Below are the electron affinity, band gap and ionisation energy of 16 films with (100) faces, all calculated with PBEsol using CP2K 2026.2. I took the structures from an earlier relaxation with PBE.

```
crystal	crystal structure	film	electron affinity (eV)	band gap (eV)	ionisation energy (eV)
YNbO4(100)	P2_1	15.6 Å	4.096	2.81	6.904
BaSrZrHfO6(100)	I-4	11.7 Å	2.157	3.63	5.782
Sr2TiSnO6(100)	I4/m	11.3 Å	3.798	2.59	6.384
MgSiO3(100)	C2/m	18.8 Å	3.484	4.25	7.734
Sc2GeTe4(100)	I-4m2	8.9 Å	4.347	0.59	4.932
HfTiO4(100)	C2/m	5.1 Å	3.392	2.78	6.175
ZrO2(100)	P4_2/nmc	7.2 Å	2.496	3.56	6.058
ZrHfO4(100)	P2_1	10.2 Å	3.857	3.48	7.341
SiO2(100)	I4_1/amd	3.5 Å	3.172	5.14	8.313
InBiO3(100)	Pnma	12.2 Å	4.137	1.76	5.902
NaTaO3(100)	Cmcm	14.4 Å	3.529	3.74	7.270
TeSe(100)	C2	16.5 Å	4.811	0.54	5.348
Al3Ga2As3P2(100)	Imm2	6.0 Å	5.137	0.30	5.434
AlGa4As5(100)	I-4	9.1 Å	3.580	0.86	4.442
MgNiF4(100)	Cmmm	9.9 Å	6.911	0.34	7.251
TaVO5(100)	Pmn2_1	5.6 Å	5.041	1.51	6.548
```

In this set, MgNiF4(100) has the largest electron affinity and BaSrZrHfO6(100) the smallest electron affinity, with values of 6.911 eV and 2.157 eV. Where the band gap is larger, the electron affinity is mostly smaller. YNbO4(100) does not follow this: its band gap is larger than that of AlGa4As5(100) (2.81 eV against 0.86 eV), yet its electron affinity is larger (4.096 eV against 3.580 eV). Crystals that contain zirconium (3 of them) average 2.837 eV in electron affinity, while the others average 4.264 eV.